The unnamed code was used to calculate electron affinity and band gap at the PBE level for 13 films that contain aluminium, and the table reports the values obtained.

```
crystal             crystal structure                     film  electron affinity (eV)  band gap (eV)
AlGaInBSb4(010)                    Cm                   10.7 Å                     4.1           0.58
MgAlInO4(11-20)                   R3m                    5.0 Å                     4.0           1.65
GaAlP2(11-20)                     R3m                    5.8 Å                     5.0           0.55
ScAl6In2N9(11-20)                   –  10 Å, Sc at the surface                     3.0           1.52
Al5InN6(10-10)                   P31m                    9.6 Å                     3.7           2.36
AlBAs2(11-20)                     R3m                    9.3 Å                     4.5           0.44
AlBN2(11-20)                     P3m1                    5.7 Å                     2.9           2.40
Al5GaAs6(10-10)                  P31m                    6.1 Å                     4.5           0.92
AlGa4InN6(010)                     Cm                    9.8 Å                     4.4           1.62
AlGaIn2P4(11-20)                 P3m1                    8.1 Å                     3.8           1.78
AlP(110)                  zinc blende                   15.5 Å                     4.5           1.26
GaAlSb2(11-20)                    R3m                   13.2 Å                     4.0           0.67
Al2Ga2Sb3As(11-20)                R3m                    4.3 Å                     3.7           1.37
```

The largest value of electron affinity is found for GaAlP2(11-20), the smallest for AlBN2(11-20). The two values are 5.0 eV and 2.9 eV. In general, where the band gap is larger, the electron affinity is smaller. MgAlInO4(11-20) and Al2Ga2Sb3As(11-20) deviate from this tendency. MgAlInO4(11-20) has the larger band gap of the two (1.65 eV against 1.37 eV), yet its electron affinity is larger than that of Al2Ga2Sb3As(11-20) (4.0 eV against 3.7 eV). Another exception occurs for AlGaIn2P4(11-20) relative to ScAl6In2N9(11-20). Band gap: 1.78 eV for AlGaIn2P4(11-20), 1.52 eV for ScAl6In2N9(11-20), so the band gap of AlGaIn2P4(11-20) is larger. Electron affinity: 3.8 eV for AlGaIn2P4(11-20), 3.0 eV for ScAl6In2N9(11-20), so the electron affinity of AlGaIn2P4(11-20) is larger. For the subset of 4 crystals that contain nitrogen, the average electron affinity is 3.5 eV. The complementary subset averages 4.2 eV.